## Calculated minimum direct gap and ionisation energy of films with (11-20) faces that contain tin

This table contains calculated minimum direct gap and ionisation energy for 12 films with (11-20) faces that contain tin. Method: r2SCAN. Code: VASP 6.6.1. Before the calculations reported here, each structure was relaxed using PBE.

| crystal | crystal structure | film | minimum direct gap (eV) | ionisation energy (eV) |
|---|---|---|---|---|
| BaSnF6(11-20) | R-3 | 11.4 Å | 5.79 | 9.7 |
| SnPb4Se5(11-20) | R-3m | 8.7 Å | 1.20 | 4.8 |
| Si3Sn(11-20) | P3m1 | 6.1 Å, H-capped | 2.65 | 5.3 |
| Ge2SnTeSe2(11-20) | P3m1 | 4.2 Å | 1.39 | 5.1 |
| Sn3Te2Se(11-20) | P-3m1 | 4.5 Å | 1.30 | 4.9 |
| Si3SnC4(11-20) | R3m | 8.1 Å | 0.42 | 5.1 |
| GeSn(11-20) | R-3m | 4.4 Å, H-capped | 1.88 | 5.1 |
| SnPb2SeS2(11-20) | P3m1 | 4.3 Å | 1.81 | 4.8 |
| SnPbSeS(11-20) | R3m | 8.5 Å | 1.39 | 4.7 |
| SnPbTeS(11-20) | R3m | 8.8 Å | 1.29 | 4.7 |
| Rb2SnF6(11-20) | P-3m1 | 9.3 Å | 5.75 | 8.6 |
| SnGeSiC(11-20) | P3m1 | 7.5 Å | 0.33 | 4.7 |

BaSnF6(11-20) has the largest minimum direct gap in the table, 5.79 eV. The smallest is that of SnGeSiC(11-20), 0.33 eV. A higher ionisation energy mostly goes with a larger minimum direct gap in these crystals. The trend does not hold for Si3SnC4(11-20) relative to SnPbSeS(11-20): ionisation energy 5.1 eV against 4.7 eV, minimum direct gap 0.42 eV against 1.39 eV. The crystal with the higher ionisation energy thus has the smaller minimum direct gap.